## Crystals of two elements: density and mean nearest-neighbour distance

For 11 crystals of two elements, the table gives the density and mean nearest-neighbour distance. These are calculated values, obtained with TPSS in VASP 6.6.1. The mean atomic mass column is derived from the formula and is not a computed property.

```json
[
  {"crystal": "LaAu2", "structure": "Imma", "density (g/cm³)": 12.49, "mean nearest-neighbour distance (Å)": 2.9299, "mean atomic mass (u)": 177.62},
  {"crystal": "GeO2", "structure": "Fd-3m", "density (g/cm³)": 2.76, "mean nearest-neighbour distance (Å)": 1.7227, "mean atomic mass (u)": 34.88},
  {"crystal": "AuRh", "structure": "P4/mmm", "density (g/cm³)": 16.02, "mean nearest-neighbour distance (Å)": 2.8002, "mean atomic mass (u)": 149.94},
  {"crystal": "Sc6O", "structure": "P-31m", "density (g/cm³)": 3.28, "mean nearest-neighbour distance (Å)": 2.2407, "mean atomic mass (u)": 40.82},
  {"crystal": "Si5Sn", "structure": "P3m1", "density (g/cm³)": 3.19, "mean nearest-neighbour distance (Å)": 2.3918, "mean atomic mass (u)": 43.19},
  {"crystal": "NiAu", "structure": "CsCl type", "density (g/cm³)": 15.27, "mean nearest-neighbour distance (Å)": 2.6235, "mean atomic mass (u)": 127.83},
  {"crystal": "PtSi2", "structure": "fluorite", "density (g/cm³)": 8.64, "mean nearest-neighbour distance (Å)": 2.5029, "mean atomic mass (u)": 83.75},
  {"crystal": "CrSi2", "structure": "P6_422", "density (g/cm³)": 5.16, "mean nearest-neighbour distance (Å)": 2.4534, "mean atomic mass (u)": 36.06},
  {"crystal": "KSn2", "structure": "cubic Laves", "density (g/cm³)": 4.79, "mean nearest-neighbour distance (Å)": 3.4223, "mean atomic mass (u)": 92.17},
  {"crystal": "TiO2", "structure": "P4_2/mnm", "density (g/cm³)": 4.17, "mean nearest-neighbour distance (Å)": 1.9626, "mean atomic mass (u)": 26.62},
  {"crystal": "TiPt", "structure": "CsCl type", "density (g/cm³)": 12.81, "mean nearest-neighbour distance (Å)": 2.7351, "mean atomic mass (u)": 121.47}
]
```

Looking down the table, you will see that a larger mean nearest-neighbour distance mostly comes with a higher mean atomic mass, although not in every case. A case that breaks the pattern is AuRh. Its mean atomic mass of 149.94 u is higher than the 92.17 u of KSn2, and yet its mean nearest-neighbour distance, at 2.8002 Å, is smaller than the 3.4223 Å of KSn2. At 3.4223 Å, KSn2 tops the table in mean nearest-neighbour distance, while GeO2 sits at the bottom with 1.7227 Å.